For 8 point defects in crystals that contain sodium, the maximum atomic spin moment and gap between filled and empty levels were calculated with PBEsol using CP2K and are given below. The crystal structures were relaxed beforehand with r2SCAN.

| crystal | crystal structure | defect | max. spin moment of an atom (μB) | gap between filled and empty levels (eV) |
|---|---|---|---|---|
| Na2CdSiO4 | C222_1 | Ga-doped, cell of 32 atoms | 0.172 | 0.0 |
| Na2PdC2 | P-3m1 | Rh-doped, cell of 30 atoms | 0.644 | 0.0 |
| Na2PHO4 | P2_1 | Cl-doped, cell of 32 atoms | 0.651 | 0.7 |
| NaReO4 | I4_1/a | 12.5% N | 0.736 | 0.2 |
| Na2SO4 | Fddd | Pt-doped, cell of 28 atoms | 0.797 | 0.9 |
| Na2SiO3 | Cmc2_1 | Si vacancy, cell of 35 atoms | 0.945 | 0.8 |
| Cs2NaYF6 | Fm-3m | 8.33% S | 0.955 | 0.1 |
| Na2MoO4 | spinel | Mn-doped, cell of 28 atoms | 4.564 | 0.0 |

Of the crystals listed, Mn-doped Na2MoO4 has the largest maximum atomic spin moment (4.564 μB) and Ga-doped Na2CdSiO4 the smallest (0.172 μB). Within this set, knowing the gap between filled and empty levels of a crystal says little about its maximum atomic spin moment.